**Crystals that contain zirconium: mean nearest-neighbour distance, formation energy and density**

The following table brings together 17 crystals that contain zirconium, with mean nearest-neighbour distance, formation energy and density for each, as calculated with MACE-MPA-0 in the program MACE.

| crystal | structure | mean nearest-neighbour distance (Å) | formation energy (eV/atom) | density (g/cm³) |
|---|---|---|---|---|
| ZrTiS4 | C2/m | 2.3971 | -1.26 | 3.297 |
| ZrSi3O8 | C222 | 1.8111 | -2.79 | 4.107 |
| NaScZr2O6 | P4/mmm | 2.2031 | -2.90 | 4.158 |
| Zr3Si3N8 | R-3m | 1.9017 | -0.97 | 4.976 |
| Sr3ZrTi2O9 | Cmmm | 2.1250 | -3.30 | 5.018 |
| ZrTiSiGe | Pm | 2.5790 | -0.74 | 5.890 |
| ZrHf2NbO8 | C222 | 2.0709 | -3.37 | 6.522 |
| Zr4VCr2N7 | C2/m | 2.1469 | -1.21 | 6.741 |
| Zr2HfGeO8 | Amm2 | 1.9745 | -3.01 | 6.835 |
| Zr3TaC4 | P-6m2 | 2.1975 | -0.56 | 7.140 |
| ZrGa5Co | P4/mmm | 2.5628 | -0.44 | 7.362 |
| PbZrO3 | Amm2 | 2.1210 | -2.59 | 7.539 |
| ZrInN2 | P4/nmm | 2.3218 | -0.65 | 7.541 |
| Zr3HfC4 | Cmmm | 2.3471 | -0.91 | 7.948 |
| Zr2HfC3 | P-3m1 | 2.3447 | -0.93 | 8.444 |
| Zr2HfCrN4 | P4mm | 2.1533 | -1.42 | 8.530 |
| ZrTa2C3 | Pmmn | 2.2445 | -0.75 | 11.542 |

Of all the crystals listed, ZrTiSiGe has the largest mean nearest-neighbour distance, namely 2.5790 Å, and ZrSi3O8 the smallest, namely 1.8111 Å. As a rule, crystals with a larger mean nearest-neighbour distance here also have a higher formation energy, though the pattern is not without exceptions. Not every crystal follows suit. Although ZrTiS4 exceeds Zr3TaC4 in mean nearest-neighbour distance, with 2.3971 Å against 2.1975 Å, its formation energy of -1.26 eV/atom is lower than that of Zr3TaC4, which is -0.56 eV/atom. Close as Zr4VCr2N7 and PbZrO3 are in mean nearest-neighbour distance (2.1469 Å and 2.1210 Å), they stand well apart in formation energy: -1.21 eV/atom for Zr4VCr2N7, -2.59 eV/atom for PbZrO3.

Whether all of these crystals can be produced is a question such calculations leave open. Some of them are, for now, purely hypothetical.